### Computed values for crystals that contain scandium: mean nearest-neighbour distances

Using VASP with PBEsol, the mean nearest-neighbour distances were calculated for 10 crystals that contain scandium, and the results are gathered in the table. Only the mean atomic mass is not computed here. It is fixed by the formula of each crystal. Calculations of this kind do not tell us whether all of these crystals can actually be made, and some of them exist only on paper.

```
crystal       structure  mean nearest-neighbour distance (Å)  mean atomic mass (u)
ScPtBi     half-Heusler                                2.792                 149.7
Sc3Sb2S           P-3m1                                2.757                  68.4
ScVSiGe          Pmc2_1                                2.514                  49.2
La2ScFeO6            Pm                                2.038                  47.5
Y2Sc2InN5          Immm                                2.292                  45.3
YSc2InN4         P4/mmm                                2.314                  43.7
YScNb2O8             P2                                1.951                  37.3
YSc4N5             Immm                                2.238                  33.9
Sc2CO              R-3m                                2.258                  29.5
Sc2AlBN4            R3m                                2.053                  23.0
```

At one end of the range sits ScPtBi, with a mean nearest-neighbour distance of 2.792 Å. At the other end is YScNb2O8, with 1.951 Å. The mean nearest-neighbour distance and the mean atomic mass tend to rise together, with a larger mean nearest-neighbour distance generally accompanied by a higher mean atomic mass. Not every crystal follows this pattern. Compare Sc2CO and La2ScFeO6, whose mean nearest-neighbour distance values are 2.258 Å and 2.038 Å, respectively. Although the mean nearest-neighbour distance of Sc2CO is larger, its mean atomic mass (29.5 u) is lower than that of La2ScFeO6 (47.5 u).